# Comparison of single layers by electron affinity, ionisation energy and minimum direct gap

The table lists electron affinity, ionisation energy and minimum direct gap for 6 single layers, calculated with PBE0@PBE in GPAW. All structures were relaxed with PBE before these calculations.

```
crystal   electron affinity (eV)  ionisation energy (eV)  minimum direct gap (eV)
AuCl                       2.749                    6.79                      4.0
PbBr2                      3.704                    8.04                      4.8
ZnGeCl6                    4.544                    9.21                      4.7
ZnGeI6                     5.392                    7.17                      1.8
BiSb3Se6                   4.572                    6.22                      1.9
ZnGeBr6                    5.035                    8.28                      3.3
```

At the top in electron affinity stands ZnGeI6 with 5.392 eV, at the bottom AuCl with 2.749 eV. Crystals with a larger electron affinity tend to have a smaller minimum direct gap. Compare PbBr2 with AuCl: the electron affinity of PbBr2 is larger at 3.704 eV (against 2.749 eV), but its minimum direct gap of 4.8 eV is larger than the 4.0 eV of AuCl.